The table lists the distance to the site's neighbours and change in volume per atom of 17 point defects in crystals that contain sulfur, calculated with LDA in CP2K.

\begin{tabular}{lrrrr}
\hline
crystal & crystal structure & defect & mean distance to neighbours (Å) & change in volume (\%) \\
\hline
MoSnS4 & P-6m2 & Cu-doped, cell of 24 atoms & 2.394 & -3.4 \\
Ga3InSe2S2 & P3m1 & 16.7\% Ge & 2.659 & -1.7 \\
Ge4SnTe4S & R3m & 25\% Br & 2.975 & -1.7 \\
Pb2SeS & R-3m & In-doped, cell of 28 atoms & 2.842 & -1.0 \\
Ga2TeS & P-6m2 & 6.25\% Zn, +1.5\% biaxial strain in the (0001) plane & 2.532 & -0.7 \\
Bi3Te2S & P-3m1 & Se-doped, cell of 48 atoms & 2.894 & -0.6 \\
Mo4Se3S5 & P3m1 & 20\% As & 2.575 & -0.5 \\
Bi2S2O & P4/nmm & 5\% Sb & 2.194 & -0.3 \\
CdAg2SnSeS3 & Cm & Zn-doped, cell of 32 atoms & 2.359 & -0.3 \\
MoS2 & P6\_3/mmc & 25\% As, +2\% biaxial strain in the (0001) plane & 2.577 & -0.2 \\
TiSnTeS3 & P3m1 & 16.7\% P, −0.5\% biaxial strain in the (0001) plane & 2.637 & -0.1 \\
HgS & zinc blende & As-doped, cell of 54 atoms & 2.482 & 0.5 \\
TiMoS4 & P-6m2 & Sc-doped, cell of 24 atoms & 2.466 & 0.9 \\
Y2CdS4 & spinel & Tl-doped, cell of 28 atoms & 2.636 & 1.3 \\
Ti2SeS & Imm2 & 12.5\% Te & 2.596 & 1.8 \\
Mo4Te2SeS5 & P3m1 & 25\% Bi & 2.700 & 8.0 \\
Zn2GaCuS4 & I-42m & 25\% Br & 2.606 & 10.3 \\
\hline
\end{tabular}

No consistent tendency linking the change in volume per atom to the distance to the site's neighbours is observed in the table.